Point defects in crystals that contain oxygen: computed defect formation energy, outward shift of the neighbours, maximum shift of a host atom and maximum gap near the Fermi level

The table below lists the defect formation energy, outward shift of the neighbours, maximum shift of a host atom and maximum gap near the Fermi level of 12 point defects in crystals that contain oxygen, calculated with r2SCAN+rVV10 in the unnamed plane-wave code.

\begin{tabular}{lrrrrrr}
\hline
crystal & crystal structure & defect & defect formation energy (eV) & mean outward shift of neighbours (Å) & max. shift of a host atom (Å) & max. gap near the Fermi level (eV) \\
\hline
ZrHf2Si4SnO16 & Immm & Si vacancy (site 2 of 2), cell of 23 atoms & 13.31 & 0.295 & 0.644 & 2.71 \\
BaTi2PbO6 & Imm2 & Ti vacancy, cell of 29 atoms & 13.68 & 0.239 & 0.844 & 1.18 \\
ScNbPb2O6 & Amm2 & Pb vacancy, cell of 29 atoms & 4.74 & 0.238 & 0.677 & 1.89 \\
Na2O & antifluorite & Na vacancy, cell of 47 atoms & 0.71 & 0.173 & 0.210 & 2.56 \\
Ba3SrMo4O16 & P1 & O vacancy (site 7 of 16), cell of 23 atoms & 5.34 & 0.094 & 0.327 & 2.62 \\
LaY3O6 & P3m1 & La-on-Y antisite (site 3 of 3), cell of 30 atoms & 0.47 & 0.072 & 0.107 & 4.52 \\
CaSO4 & Cmcm & Ca vacancy, cell of 47 atoms & 12.34 & 0.071 & 0.131 & 6.85 \\
ZrHfO4 & I4\_1/a & Hf vacancy, cell of 23 atoms & 17.35 & 0.038 & 0.212 & 3.29 \\
Zr2HfTiO8 & C222 & Hf-on-Zr antisite, cell of 36 atoms & -0.21 & -0.013 & 0.024 & 3.46 \\
YNbO4 & C2/c & O vacancy (3-fold site), cell of 23 atoms & 6.55 & -0.128 & 0.223 & 2.91 \\
ScZn3GaO6 & R3m & O vacancy (site 3 of 6), cell of 32 atoms & 4.70 & -0.138 & 0.276 & 1.22 \\
BaO2 & Pnma & O vacancy (site 2 of 2), cell of 23 atoms & 0.79 & -0.307 & 0.311 & 3.86 \\
\hline
\end{tabular}

Where a crystal has a larger maximum gap near the Fermi level than another, its maximum shift of a host atom is in most cases smaller. A counterexample is given by the O vacancy in BaO2 and the Na vacancy in Na2O. Although the O vacancy in BaO2 has the larger maximum gap near the Fermi level (3.86 eV against 2.56 eV), a larger maximum shift of a host atom is obtained for it (0.311 Å against 0.210 Å). A further exception is found for the Si vacancy in ZrHf2Si4SnO16 and the O vacancy in ScZn3GaO6: the Si vacancy in ZrHf2Si4SnO16 has the larger maximum gap near the Fermi level of the two (2.71 eV against 1.22 eV), yet its maximum shift of a host atom is larger (0.644 Å against 0.276 Å). The smallest maximum gap near the Fermi level is obtained for the Ti vacancy in BaTi2PbO6 (1.18 eV) and the largest maximum gap near the Fermi level for the Ca vacancy in CaSO4 (6.85 eV). Neutral defects are assumed throughout, and atoms added or removed are exchanged with the pure elements.